Results for crystals of two elements: band gap and effective electron mass

Below are 6 crystals of two elements with their band gap and effective electron mass. The values come from calculations with PBEsol, run in VASP. The structures were not relaxed with the method used here. They were relaxed with PBE+D3(BJ) first. The mean atomic mass was not calculated with the other values. It is taken from the formula.

| crystal | band gap (eV) | mean atomic mass (u) | electron mass (mₑ) |
|---|---|---|---|
| WS2 (P6_3/mmc) | 0.85 | 82.65 | 0.488 |
| InS (P6_3/mmc) | 0.72 | 73.44 | 0.130 |
| CdCl2 (Ibam) | 2.99 | 61.10 | 0.414 |
| ZnCl2 (Ibam) | 4.01 | 45.43 | 0.435 |
| MgCl2 (Ibam) | 4.82 | 31.74 | 0.401 |
| BeCl2 (Ibam) | 6.35 | 26.64 | 0.659 |

At 6.35 eV, the band gap of BeCl2 is the largest here. The band gap of InS, 0.72 eV, is the smallest. In general, the higher the mean atomic mass, the smaller the band gap. WS2 and InS go against this. The mean atomic mass of WS2 is higher, 82.65 u against 73.44 u. Yet its band gap is larger, 0.85 eV against 0.72 eV. With PBEsol, calculated band gaps tend to be smaller than measured values.